Calculated Fermi velocity and minimum optical phonon frequency of crystals of space group F-43m

Calculations with PBEsol in VASP 6.6.1 gave the Fermi velocity and minimum optical phonon frequency of the 11 crystals of space group F-43m in this table.

<table>
<tr><th>crystal</th><th>mean Fermi velocity (×10⁵ m/s)</th><th>min. optical phonon at Γ (cm⁻¹)</th></tr>
<tr><td>FeCoRuSi</td><td>3.001</td><td>234.59</td></tr>
<tr><td>NbFeCoSi</td><td>2.589</td><td>209.17</td></tr>
<tr><td>ZrInFeCo</td><td>2.213</td><td>198.99</td></tr>
<tr><td>AlCoCuRu</td><td>2.715</td><td>177.61</td></tr>
<tr><td>Li2MgCd</td><td>9.385</td><td>161.14</td></tr>
<tr><td>LiMgPdSn</td><td>9.763</td><td>129.63</td></tr>
<tr><td>Li2CuPb</td><td>10.121</td><td>125.90</td></tr>
<tr><td>Zn2AlPd</td><td>12.867</td><td>111.93</td></tr>
<tr><td>CaLiAlAg</td><td>4.613</td><td>111.84</td></tr>
<tr><td>Na2InSn</td><td>6.736</td><td>82.55</td></tr>
<tr><td>Cd2AgSn</td><td>10.503</td><td>57.26</td></tr>
</table>

As a tendency, the Fermi velocity is lower where the minimum optical phonon frequency is higher. The tendency does not hold for LiMgPdSn against CaLiAlAg. With a minimum optical phonon frequency of 129.63 cm⁻¹ against 111.84 cm⁻¹, LiMgPdSn still has a Fermi velocity of 9.763 ×10⁵ m/s, which is higher than the 4.613 ×10⁵ m/s of CaLiAlAg.